# Point defects in crystals that contain germanium: outward shift of the neighbours, defect formation energy and maximum shift of a host atom

Below are outward shift of the neighbours, defect formation energy and maximum shift of a host atom for 7 point defects in crystals that contain germanium. They come from calculations with MACE-MPA-0, carried out in MACE.

| crystal | crystal structure | defect | mean outward shift of neighbours (Å) | defect formation energy (eV) | max. shift of a host atom (Å) |
|---|---|---|---|---|---|
| Si4Ge3Sn | P3m1 | Si vacancy (next to 4 Ge), cell of 31 atoms | -0.246 | 1.9 | 0.3 |
| MgGeP2 | I-42d | P vacancy, cell of 31 atoms | -0.197 | 1.4 | 0.3 |
| Si5Ge4Sn | Imm2 | Si-on-Sn antisite, cell of 50 atoms | -0.189 | -0.2 | 0.2 |
| SiGeN2O | Cc | Si-on-Ge antisite, cell of 30 atoms | -0.105 | -2.7 | 0.2 |
| SiGe | Amm2 | Si-on-Ge antisite (next to 1 Ge and 3 Si), −1.2% biaxial strain in the (100) plane, cell of 32 atoms | -0.037 | -0.1 | 0.0 |
| V6GaGe | Pm-3 | Ga-on-Ge antisite, cell of 32 atoms | 0.000 | 0.5 | 0.0 |
| Si2Ge | C2/m | Ge-on-Si antisite (site 4 of 4), cell of 24 atoms | 0.033 | 0.1 | 0.0 |

Of all entries, the Ge-on-Si antisite in Si2Ge shows the largest outward shift of the neighbours (0.033 Å) and the Si vacancy in Si4Ge3Sn the smallest (-0.246 Å). In most pairs of crystals, the one with the larger outward shift of the neighbours has the smaller maximum shift of a host atom. All defects are taken as neutral. Their energies refer to atoms exchanged with the pure elements.